The table lists the defect formation energy, outward shift of the neighbours, maximum shift of a host atom and maximum gap near the Fermi level of 6 point defects in crystals that contain gallium, calculated with r2SCAN in the unnamed plane-wave code.

```
crystal     crystal structure                                               defect  defect formation energy (eV)  mean outward shift of neighbours (Å)  max. shift of a host atom (Å)  max. gap near the Fermi level (eV)
AlGaO3                    R-3                  Al-on-Ga antisite, cell of 40 atoms                         -3.01                                   0.0                           0.06                                 5.1
Al5GaAs3P3               P3m1     As-on-P antisite (site 3 of 3), cell of 48 atoms                          0.22                                   0.1                           0.06                                 1.6
Al4Ga3AsP6                R3m    Ga-on-Al antisite (site 3 of 4), cell of 56 atoms                          0.46                                   0.0                           0.00                                 1.5
AlGaIn2N4                  Pm            N vacancy (site 3 of 4), cell of 31 atoms                          3.02                                   0.0                           0.26                                 2.2
InGaZnO4                  R3m  O vacancy (next to 1 Ga and 3 Zn), cell of 27 atoms                          4.71                                  -0.1                           0.21                                 1.1
AlGaB4N6                   Cm            N vacancy (site 4 of 6), cell of 35 atoms                          4.84                                   0.2                           0.57                                 1.5
```

The maximum shift of a host atom of the N vacancy in AlGaB4N6 is the largest in the table, at 0.57 Å, and that of the Ga-on-Al antisite in Al4Ga3AsP6 the smallest, at 0.00 Å. On the whole, the defect formation energy rises with the maximum shift of a host atom. Compare the Al-on-Ga antisite in AlGaO3 with the Ga-on-Al antisite in Al4Ga3AsP6: the maximum shift of a host atom is 0.06 Å against 0.00 Å, so larger for the Al-on-Ga antisite in AlGaO3, while the defect formation energy of the Al-on-Ga antisite in AlGaO3 is lower, -3.01 eV against 0.46 eV.